Crystals of the WC type, lattice parameter c and Fermi velocity

This entry collects 13 crystals of the WC type. For each one I list the lattice parameter c and Fermi velocity, calculated in CP2K 2026.2 at the optB88-vdW level.

```json
[
  {"crystal": "LuTe", "c (Å)": 4.00, "mean Fermi velocity (×10⁵ m/s)": 3.642},
  {"crystal": "WP", "c (Å)": 3.22, "mean Fermi velocity (×10⁵ m/s)": 6.506},
  {"crystal": "RuMo", "c (Å)": 4.46, "mean Fermi velocity (×10⁵ m/s)": 5.004},
  {"crystal": "IrRu", "c (Å)": 4.38, "mean Fermi velocity (×10⁵ m/s)": 5.107},
  {"crystal": "WSi", "c (Å)": 3.50, "mean Fermi velocity (×10⁵ m/s)": 4.886},
  {"crystal": "CuRu", "c (Å)": 4.38, "mean Fermi velocity (×10⁵ m/s)": 3.521},
  {"crystal": "TiS", "c (Å)": 3.23, "mean Fermi velocity (×10⁵ m/s)": 2.104},
  {"crystal": "MoN", "c (Å)": 2.87, "mean Fermi velocity (×10⁵ m/s)": 5.983},
  {"crystal": "AlCu", "c (Å)": 4.06, "mean Fermi velocity (×10⁵ m/s)": 8.815},
  {"crystal": "VN", "c (Å)": 2.65, "mean Fermi velocity (×10⁵ m/s)": 2.470},
  {"crystal": "ZrTe", "c (Å)": 3.91, "mean Fermi velocity (×10⁵ m/s)": 2.591},
  {"crystal": "WB", "c (Å)": 3.00, "mean Fermi velocity (×10⁵ m/s)": 4.069},
  {"crystal": "MoP", "c (Å)": 3.20, "mean Fermi velocity (×10⁵ m/s)": 5.920}
]
```

Of all rows, AlCu shows the highest Fermi velocity, at 8.815 ×10⁵ m/s. The lowest Fermi velocity belongs to TiS, at 2.104 ×10⁵ m/s. There is no clear trend linking the lattice parameter c to the Fermi velocity across these rows. Similar lattice parameter c, different Fermi velocity: WP has 3.22 Å and 6.506 ×10⁵ m/s, TiS has 3.23 Å and 2.104 ×10⁵ m/s.